### Shear modulus and longitudinal speed of sound of crystals of space group C222: calculated values

The following table covers 17 crystals of space group C222. The shear modulus and longitudinal speed of sound given there were calculated in UPET with PET-OMat-S.

| crystal | shear modulus (GPa) | longitudinal speed of sound (km/s) |
|---|---|---|
| HfVMo2O8 | 31.25 | 6.1 |
| ZrTaV2Si8 | 110.44 | 7.3 |
| TaW2Ge6 | 90.43 | 4.9 |
| TiVW2N2 | 82.35 | 5.4 |
| NiAuSn8 | 15.62 | 3.0 |
| ZrTi3Si4Ge4 | 85.63 | 6.5 |
| Zr2TiTaSi8 | 100.82 | 6.9 |
| TaVSi4 | 129.33 | 7.1 |
| V2Zn5Pt | 42.97 | 4.4 |
| PdPtSn8 | 20.90 | 3.1 |
| TaV2Ge6 | 88.85 | 5.5 |
| HfTiNb2Ge8 | 82.78 | 5.4 |
| Zr2NbGe6 | 79.08 | 5.5 |
| Ta2NbGe6 | 92.21 | 5.2 |
| NiPdSn8 | 19.24 | 3.1 |
| NiCu2Ru3Mo2 | 65.24 | 5.5 |
| TiTaSi3Ge | 108.31 | 6.4 |

There is a general tendency for the longitudinal speed of sound to be higher where the shear modulus is higher. This does not hold for TaW2Ge6 and HfVMo2O8. The shear modulus of TaW2Ge6 is higher, at 90.43 GPa against 31.25 GPa, but its longitudinal speed of sound is lower, at 4.9 km/s against 6.1 km/s. Likewise, Ta2NbGe6 has a higher shear modulus than Zr2NbGe6, at 92.21 GPa against 79.08 GPa, but a lower longitudinal speed of sound, at 5.2 km/s against 5.5 km/s. At 7.3 km/s, the longitudinal speed of sound of ZrTaV2Si8 is the highest in the table. That of NiAuSn8, at 3.0 km/s, is the lowest. Of the crystals in the table, 3 contain tin. Their mean longitudinal speed of sound is 3.1 km/s, while that of the others is 5.9 km/s.